**Computed band gap and net spin moment per atom of crystals that contain caesium**

Calculations with PBE in FLEUR gave band gap and net spin moment per atom for 7 crystals that contain caesium. The table collects the results. The crystal structures had been relaxed beforehand with PBEsol. Measured band gaps are usually larger than those from PBE.

```
crystal           structure  band gap (eV)  net moment per atom (μB)
CsTiF3     cubic perovskite           0.00                       0.4
CsNdTe2                R-3m           0.00                       0.8
CsTiBr3            P6_3/mmc           0.00                       0.2
CsMnCl3                R-3m           1.13                       1.0
Cs2LiMoF6             Fm-3m           2.04                       0.3
CsKMnH6               F-43m           2.56                       0.3
CsRbMnH6              F-43m           2.57                       0.3
```

Of the crystals in the table, CsMnCl3 has the largest net spin moment per atom, at 1.0 μB. The smallest net spin moment per atom belongs to CsTiBr3, at 0.2 μB. No clear link between the net spin moment per atom and the band gap appears in these data.